This table covers 9 films that contain tantalum. It shows work function and density of states near the Fermi level. These were computed with MS2, using GPAW 26.7.0. The crystal structures were relaxed beforehand with PBEsol.

| crystal | crystal structure | film | work function (eV) | DOS within 0.2 eV of the Fermi level (states/eV per atom) |
|---|---|---|---|---|
| TaC(001) | rock salt | 4.4 Å | 3.268 | 0.361 |
| TaAs(11-20) | WC type | 11.8 Å | 4.347 | 0.373 |
| TaTe3S(110) | – | 9 Å, S at the surface | 4.262 | 0.444 |
| Ta3Si2Ge4(001) | C2 | 20.0 Å | 4.365 | 0.532 |
| Ta2AlC(11-20) | R-3m | 4.6 Å | 3.807 | 0.598 |
| TiTaSi2(11-20) | P-6m2 | 5.8 Å | 3.493 | 0.725 |
| TaWSi3Ge(010) | Amm2 | 4.6 Å | 4.485 | 0.777 |
| TaCo3(111) | Cu3Au type | 10.4 Å | 5.061 | 0.823 |
| Ta2Fe7(001) | – | 13 Å, Ta at the surface | 4.901 | 0.890 |

The density of states near the Fermi level ranges from 0.361 states/eV per atom for TaC(001) to 0.890 states/eV per atom for Ta2Fe7(001). Compare density of states near the Fermi level and work function. In most cases, the crystal with the higher density of states near the Fermi level also has the larger work function. The tendency does not hold for TiTaSi2(11-20) and TaAs(11-20). The density of states near the Fermi level is 0.725 states/eV per atom for TiTaSi2(11-20) and 0.373 states/eV per atom for TaAs(11-20). The work function is 3.493 eV for TiTaSi2(11-20) and 4.347 eV for TaAs(11-20), so smaller for TiTaSi2(11-20).